Crystals of space group C2/m that contain oxygen: calculated band gaps

For this exercise we took 7 crystals of space group C2/m that contain oxygen and calculated their band gaps with PBEsol, using CP2K 2026.2. The results are in the table. We did not relax the structures in this step. They had already been relaxed with PBE. Unlike the other columns, the mean atomic mass needed no calculation. We worked it out from the formula.

| crystal | mean atomic mass (u) | band gap (eV) |
|---|---|---|
| InAg7O4 | 77.8 | 0.000 |
| MgSiO3 | 20.1 | 4.305 |
| LiAg3Ir2O6 | 67.6 | 0.000 |
| HfTiO4 | 48.4 | 2.689 |
| TiO2 | 26.6 | 2.687 |
| Ga2O3 | 37.5 | 1.782 |
| LiAu7O4 | 120.8 | 0.265 |

As a rule, a higher mean atomic mass went along with a smaller band gap in this table. The rule was a tendency, and it had exceptions. The trend did not hold for every pair. LiAu7O4 had the higher mean atomic mass (120.8 u against 67.6 u), yet its band gap (0.265 eV) was larger than that of LiAg3Ir2O6 (0.000 eV).